Calculated density and mean nearest-neighbour distance for crystals that contain antimony

Calculated data: density and mean nearest-neighbour distance of 6 crystals that contain antimony. Method: PBEsol. Program: CP2K 2026.2. The mean atomic mass is given for reference. It follows directly from the formula.

```
crystal  structure  density (g/cm³)  mean atomic mass (u)  mean nearest-neighbour distance (Å)
V3Sb7        Im-3m             7.60                 100.5                                 2.79
Ga2SbAs      P-4m2             5.32                  84.0                                 2.55
La2BiSb     P4/mmm             7.20                 152.1                                 3.27
FeSb2         Pnnm             7.95                  99.8                                 2.58
CdGeSbN       P3m1             5.96                  80.2                                 2.17
InAlSb2        R3m             4.88                  96.3                                 2.73
```

La2BiSb has the largest mean nearest-neighbour distance in the table, 3.27 Å. CdGeSbN has the smallest mean nearest-neighbour distance, 2.17 Å. Mean atomic mass and mean nearest-neighbour distance tend to rise together. Where the mean atomic mass is higher, the mean nearest-neighbour distance is mostly larger. Compare FeSb2 with InAlSb2. FeSb2 has the higher mean atomic mass (99.8 u against 96.3 u), but its mean nearest-neighbour distance is smaller (2.58 Å against 2.73 Å).